The table below lists the work function, mean nearest-neighbour distance and surface energy of 20 films with (111) faces, calculated with PBEsol in the unnamed plane-wave code.

```
crystal        crystal structure    film  work function (eV)  mean nearest-neighbour distance (Å)  surface energy (J/m²)
W(111)                       bcc  10.0 Å                4.31                                2.589                  3.850
Rb2OsBr6(111)              Fm-3m  17.9 Å                5.03                                2.725                  0.077
Sn(111)                      fcc  13.9 Å                3.90                                3.226                  0.383
HfRh3(111)            Cu3Au type  11.2 Å                4.66                                2.701                  2.449
Co(111)                    Fd-3m   5.6 Å                5.13                                2.319                  2.821
Th3Y(111)             Cu3Au type   8.6 Å                3.71                                3.426                  1.154
TiCo3(111)            Cu3Au type   8.2 Å                4.93                                2.455                  2.635
FeNi3(111)            Cu3Au type   6.0 Å                5.18                                2.436                  2.410
ThTl3(111)            Cu3Au type   5.5 Å                3.65                                3.097                  0.887
ScAl3(111)            Cu3Au type   7.1 Å                4.28                                2.832                  1.422
PdTe2(111)                  Pa-3  11.4 Å                5.02                                2.657                  0.609
Th3Na(111)            Cu3Au type  14.3 Å                3.54                                3.385                  0.929
NiSi2(111)              fluorite  12.4 Å                4.59                                2.311                  1.201
Fe3Pt(111)            Cu3Au type   8.5 Å                5.03                                2.567                  2.271
MnPt3(111)            Cu3Au type  11.2 Å                5.33                                2.706                  2.006
AuSn2(111)              fluorite  15.4 Å                4.12                                2.866                  0.502
CeAl3(111)            Cu3Au type  14.9 Å                3.48                                2.935                  1.308
AlFe3(111)            Cu3Au type   4.2 Å                4.92                                2.402                  2.329
CoSi2(111)              fluorite   9.2 Å                5.21                                2.285                  1.765
IrSn2(111)              fluorite   7.3 Å                4.44                                2.720                  0.817
```

On the whole, the work function falls as the mean nearest-neighbour distance rises: where the mean nearest-neighbour distance is larger, the work function is mostly smaller. MnPt3(111) and NiSi2(111) go against this tendency. The mean nearest-neighbour distance is 2.706 Å for MnPt3(111) and 2.311 Å for NiSi2(111), so it is larger for MnPt3(111), but the work function of MnPt3(111) is larger: 5.33 eV compared with 4.59 eV. Comparing Rb2OsBr6(111) with W(111) gives another case of this kind. Of the two, Rb2OsBr6(111) has the larger mean nearest-neighbour distance (2.725 Å, compared with 2.589 Å), yet its work function (5.03 eV) is larger than that of W(111) (4.31 eV). The largest mean nearest-neighbour distance in the table belongs to Th3Y(111) and the smallest mean nearest-neighbour distance to CoSi2(111).